Here are 10 crystals of three elements. The volume per atom, density and density of states near the Fermi level in each row come from HSE06 calculations run in the unnamed code.

| crystal | volume per atom (Å³) | density (g/cm³) | DOS within 0.2 eV of the Fermi level (states/eV per atom) |
|---|---|---|---|
| MgSn2Bi2 (R-3m) | 29.89 | 7.553 | 0.288 |
| VMo3N4 (P-3m1) | 9.45 | 8.671 | 0.300 |
| ScWO4 (Cmmm) | 11.50 | 7.049 | 0.082 |
| NiPdO2 (R-3m) | 10.53 | 7.774 | 0.451 |
| NbAl5Co4 (P4/mmm) | 12.14 | 6.338 | 0.272 |
| V6CN2 (P-31m) | 10.24 | 6.226 | 0.339 |
| Nb5WMo4 (P4/mmm) | 16.48 | 10.400 | 0.552 |
| Al3Ni2Rh (P-3m1) | 12.32 | 6.769 | 0.417 |
| AlNi4Ge3 (Im-3m) | 12.17 | 8.179 | 0.236 |
| NbAl5Ir2 (I4/mmm) | 14.84 | 8.563 | 0.058 |

No clear link between the density and the density of states near the Fermi level shows up in these rows. Same density within a small margin, 8.671 g/cm³ for VMo3N4 and 8.563 g/cm³ for NbAl5Ir2, but a clear gap in density of states near the Fermi level: 0.300 states/eV per atom and 0.058 states/eV per atom.